The table below lists the band gaps of 8 crystals of space group P4mm, calculated with HSE06 in the unnamed code. With PBEsol, the crystal structures had been relaxed prior to the calculations reported here. The column of mean atomic mass derives from the chemical formula rather than from the calculations. Whether every crystal listed here can actually be made is not something these calculations reveal, and some are known only on paper.

```
crystal	band gap (eV)	mean atomic mass (u)
NiCu2Ag	0.00	73.41
ZrTi2Pb3O9	2.86	63.50
KLaTaBiO6	2.93	66.39
AlCoCuRu	0.00	62.63
TiGeO3	2.74	33.70
TaAlCoPt	0.00	115.49
Cd2Co3Ni3N2	0.00	60.57
HfTiPb2O6	3.76	73.68
```

Averaged over the 4 crystals that contain oxygen, the band gap is 3.07 eV, compared with 0.00 eV for the rest. No clear connection between band gap and mean atomic mass appears in these data.